# The lattice parameter a, band gap and formation energy of some crystals of space group Pmm2 that contain sulfur

Below are 14 crystals of space group Pmm2 that contain sulfur. Their lattice parameter a, band gap and formation energy come from calculations with PBEsol in Quantum ESPRESSO. The mean atomic mass is not a calculated result. It follows from the formula.

| crystal | mean atomic mass (u) | a (Å) | band gap (eV) | formation energy (eV/atom) |
|---|---|---|---|---|
| CdCuSeS | 71.75 | 3.91 | 0.000 | -0.3073 |
| LiBTeS | 44.35 | 3.12 | 0.000 | -0.3391 |
| Nb2S5 | 49.44 | 4.65 | 0.000 | -0.6375 |
| K2Ga2TeSO2 | 51.16 | 3.30 | 0.000 | -1.1109 |
| TaNb2SbC2S2 | 72.08 | 3.07 | 0.000 | -0.3773 |
| ScTi2TlS6 | 53.74 | 3.81 | 0.194 | -1.2081 |
| Pb4Te2SeS | 149.38 | 4.38 | 0.195 | -0.4348 |
| Ti2GaTlS6 | 56.22 | 4.77 | 0.574 | -0.7890 |
| Ti2AlTlS6 | 51.95 | 4.69 | 0.800 | -0.8890 |
| Zn4TeSeS2 | 66.53 | 3.98 | 1.102 | -0.6371 |
| ZnCd3S4 | 66.36 | 4.02 | 1.128 | -0.6665 |
| Ca2Zn2SO3 | 36.37 | 3.24 | 1.265 | -1.8124 |
| BaTiSO2 | 49.85 | 3.71 | 1.441 | -2.5989 |
| Ca2Zn2S3O | 40.39 | 3.55 | 1.587 | -1.4472 |

In most cases, a higher formation energy goes with a smaller band gap. There may be exceptions. Compare Zn4TeSeS2 with K2Ga2TeSO2. The formation energy is higher for Zn4TeSeS2 (-0.6371 eV/atom) than for K2Ga2TeSO2 (-1.1109 eV/atom). But the band gap of Zn4TeSeS2 (1.102 eV) is larger than that of K2Ga2TeSO2 (0.000 eV). A similar formation energy does not mean a similar band gap. Nb2S5 and Zn4TeSeS2 have -0.6375 eV/atom and -0.6371 eV/atom for formation energy. For band gap they have 0.000 eV and 1.102 eV.

Calculations of this kind do not tell us if each crystal can be made. Some of these crystals are only known on paper.